# Notes on volume per atom and net spin moment per atom of crystals that contain iron

For 13 crystals that contain iron I calculated the volume per atom and net spin moment per atom with optB86b-vdW, using VASP. The results are in the table.

```
crystal       structure  volume per atom (Å³)  net moment per atom (μB)
ZnCrFeNi           P4mm                  12.4                     1.507
Fe3CoNi5Pt3        Pmm2                  12.2                     1.222
Zr2FePd3           R-3m                  16.5                     0.245
Ti2FeS4          spinel                  17.7                     0.312
NbFeTe2Se2        P-6m2                  22.6                     0.254
MnFe          CsCl type                  10.8                     1.524
FeNi3        Cu3Au type                  10.8                     1.159
FeNi          CsCl type                  11.3                     1.694
FeCo2Pt            P2/m                  12.3                     1.598
FeN              I4/mmm                   8.3                     0.000
AlFe2Mo          I4/mmm                  12.4                     0.000
FeCoNi2            Pmm2                  10.8                     1.349
Fe2Ni              Cmme                  11.0                     1.716
```

The volume per atom ranges from 8.3 Å³ for FeN to 22.6 Å³ for NbFeTe2Se2. The net spin moment per atom and the volume per atom do not appear to be related in any clear way here.